The Grüneisen parameter, longitudinal speed of sound and density of states near the Fermi level of 18 crystals of space group Pm-3n were calculated with PBEsol in VASP 6.6.1 and are tabulated below.

| crystal | Grüneisen parameter at 300 K | longitudinal speed of sound (km/s) | DOS within 0.2 eV of the Fermi level (states/eV per atom) |
|---|---|---|---|
| V3Si | 1.49 | 6.66 | 1.51 |
| V3Co | 1.51 | 7.32 | 0.80 |
| Nb3Rh | 1.56 | 6.01 | 0.77 |
| Ti3Sb | 1.56 | 5.10 | 1.64 |
| Zr3Sn | 1.59 | 4.73 | 1.38 |
| Cr3Si | 1.59 | 8.47 | 0.68 |
| Ti3Hg | 1.64 | 5.26 | 0.83 |
| Nb3Os | 1.65 | 5.65 | 0.66 |
| Cr3Ga | 1.69 | 7.19 | 0.66 |
| Cr3Ge | 1.71 | 7.41 | 0.75 |
| V3Au | 1.71 | 5.48 | 1.76 |
| Nb3Sb | 1.77 | 5.78 | 0.58 |
| Mo3Si | 1.78 | 7.07 | 0.49 |
| Cr3Sn | 1.86 | 6.35 | 0.92 |
| Mo3Ge | 1.87 | 6.53 | 0.52 |
| Ta3Sb | 1.91 | 4.61 | 0.35 |
| W3Si | 1.94 | 5.53 | 0.43 |
| Al3Pt | 3.37 | 5.16 | 0.32 |

The Grüneisen parameter ranges from 1.49 for V3Si to 3.37 for Al3Pt. Grüneisen parameter and density of states near the Fermi level tend to move in opposite directions, a larger Grüneisen parameter mostly going with a lower density of states near the Fermi level. V3Au departs from this: its Grüneisen parameter is larger than that of Nb3Rh (1.71 against 1.56), yet its density of states near the Fermi level is higher (1.76 states/eV per atom against 0.77 states/eV per atom). The comparison of Cr3Sn with Nb3Os also runs counter to the tendency. The Grüneisen parameter of Cr3Sn is larger (1.86 against 1.65), while its density of states near the Fermi level (0.92 states/eV per atom) is higher than that of Nb3Os (0.66 states/eV per atom). The Grüneisen parameter of Nb3Rh (1.56) is close to that of Zr3Sn (1.59), while the density of states near the Fermi level is 0.77 states/eV per atom and 1.38 states/eV per atom respectively. The Grüneisen parameter increases steadily down the group: Cr3Si 1.59, Mo3Si 1.78, W3Si 1.94.